# Crystals that contain cobalt: density, density of states near the Fermi level and volume per atom

The table contains 11 crystals that contain cobalt together with their density, density of states near the Fermi level and volume per atom, which were calculated with PBEsol in VASP. The mean atomic mass in the table was not a result of the calculations but followed directly from the formula of each crystal.

| crystal | structure | mean atomic mass (u) | density (g/cm³) | DOS within 0.2 eV of the Fermi level (states/eV per atom) | volume per atom (Å³) |
|---|---|---|---|---|---|
| MnCoNi2 | P2/m | 57.81 | 9.0 | 1.3 | 10.634 |
| LuCo2 | cubic Laves | 97.61 | 11.6 | 1.2 | 13.979 |
| Co5Ni4Pd | P3m1 | 63.59 | 9.7 | 1.0 | 10.898 |
| Co3Pd2 | C2/m | 77.93 | 10.6 | 0.9 | 12.235 |
| HfV2Co2 | I4/mmm | 79.65 | 9.4 | 0.8 | 14.069 |
| LaHfCoAu | Amm2 | 143.33 | 11.8 | 0.8 | 20.242 |
| Ti2CoWSi4 | Pm | 56.36 | 6.9 | 0.5 | 13.563 |
| CoNi5Si2Ge | Amm2 | 53.47 | 8.1 | 0.5 | 10.907 |
| CoSi | NiAs type | 43.51 | 6.0 | 0.5 | 12.027 |
| Sc2CoNiO6 | P4mm | 30.35 | 4.8 | 0.4 | 10.524 |
| CoCuSi4 | R-3m | 39.14 | 4.9 | 0.3 | 13.367 |

When the crystals were compared, those with a higher density mostly also had a higher mean atomic mass. An exception to this was Co5Ni4Pd: its density (9.7 g/cm³) was higher than that of HfV2Co2 (9.4 g/cm³), but its mean atomic mass (63.59 u) was lower than that of HfV2Co2 (79.65 u).

Even with heavier atoms, HfV2Co2 ended up less dense than Co5Ni4Pd. The reason was the volume per atom, which was 14.069 Å³ for HfV2Co2 and only 10.898 Å³ for Co5Ni4Pd. Averaged over the 4 crystals that contain silicon, the density was 6.5 g/cm³. For the other crystals it was 9.6 g/cm³. Although the density of LuCo2 (11.6 g/cm³) was very close to that of LaHfCoAu (11.8 g/cm³), the mean atomic mass was clearly different: 97.61 u for LuCo2 and 143.33 u for LaHfCoAu. The density ranged from 4.8 g/cm³ for Sc2CoNiO6 to 11.8 g/cm³ for LaHfCoAu.

These calculations did not show whether all of these crystals can actually be made, and some of them exist only on paper.